Below are calculated values of the minimum direct gaps for 9 crystals of space group R3m. The method is HSE06+D3(BJ), and the program is VASP 6.6.1. The geometry of each crystal was relaxed beforehand, using r2SCAN. Unlike the other columns, the mean atomic mass comes from the formula alone.

| crystal | mean atomic mass (u) | minimum direct gap (eV) |
|---|---|---|
| Ga3In2As4P | 76.9 | 0.80 |
| AlIn4As3P2 | 77.3 | 0.91 |
| Al7As6P | 47.8 | 2.85 |
| CdHgSeS | 106.0 | 0.69 |
| Ga3In2As5 | 81.3 | 0.59 |
| Al2GaIn2P5 | 50.8 | 2.02 |
| Ga3In2P5 | 59.4 | 1.68 |
| Al3In2As3P2 | 59.7 | 1.66 |
| InGaZnO4 | 44.8 | 3.00 |

The minimum direct gap and the mean atomic mass tend to move in opposite directions. Where the minimum direct gap is larger, the mean atomic mass is mostly lower. AlIn4As3P2 and Ga3In2As4P go against this tendency. The minimum direct gap of AlIn4As3P2 is larger, 0.91 eV against 0.80 eV. Yet its mean atomic mass is higher, 77.3 u against 76.9 u.